### Mean nearest-neighbour distance, maximum zone-centre phonon frequency without LO shift, formation energy and minimum optical phonon frequency calculated for crystals of three elements

Calculated values of the mean nearest-neighbour distance, maximum zone-centre phonon frequency without LO shift, formation energy and minimum optical phonon frequency for 18 crystals of three elements are summarized below. The calculations used MACE-MPA-0 as implemented in MACE.

```
crystal,mean nearest-neighbour distance (Å),"max. phonon at Γ, no LO shift (cm⁻¹)",formation energy (eV/atom),min. optical phonon at Γ (cm⁻¹)
NbAl10W (P312),2.740,347,-0.2100,113
InNiAg (P3m1),2.715,166,0.0100,72
Al2CuIr (Heusler),2.593,306,-0.5887,94
Fe2Ni3Pt2 (I4/mmm),2.570,251,-0.0629,58
Pd2Si3Ge (Pn-3m),2.553,245,-0.1558,-59
SiGe3Sn2 (P3m1),2.529,304,0.0726,43
Mn2PCl (P-6m2),2.461,318,-0.4048,77
Cr3MoSi4 (R3),2.375,418,-0.3152,136
NiCu2Se3 (P-6m2),2.355,252,-0.1033,-97
LaScO3 (I4/mcm),2.159,712,-3.6354,-164
TiMo3N2 (Imm2),2.100,512,-0.5993,97
Zr4SO7 (Pmm2),2.097,613,-3.1520,-116
Na2SO (P31m),2.050,671,-1.1209,47
BaSrO4 (I422),1.925,804,-1.8574,103
Ge3Sn3N8 (P-6),1.908,729,0.0875,-83
Lu2Si2O7 (Fd-3m),1.889,794,-3.3122,33
Sc5B2N7 (C2/m),1.830,1105,-1.1798,-222
BiPO5 (Cc),1.614,1144,-1.6161,49
```

In general, the maximum zone-centre phonon frequency without LO shift is lower where the formation energy is higher, with some exceptions. Compared with Al2CuIr, Ge3Sn3N8 has a higher formation energy (0.0875 eV/atom versus -0.5887 eV/atom) but a maximum zone-centre phonon frequency without LO shift that is higher (729 cm⁻¹ versus 306 cm⁻¹), contrary to the general tendency. Averaged over the 6 crystals that contain oxygen, the formation energy is -2.4490 eV/atom. For the remaining crystals, the average is -0.2875 eV/atom. The values of the formation energy span a range between LaScO3, at -3.6354 eV/atom, and Ge3Sn3N8, at 0.0875 eV/atom. Where a phonon frequency in the table is negative, it should be read as an imaginary frequency. This means that the structure is not stable in the form considered.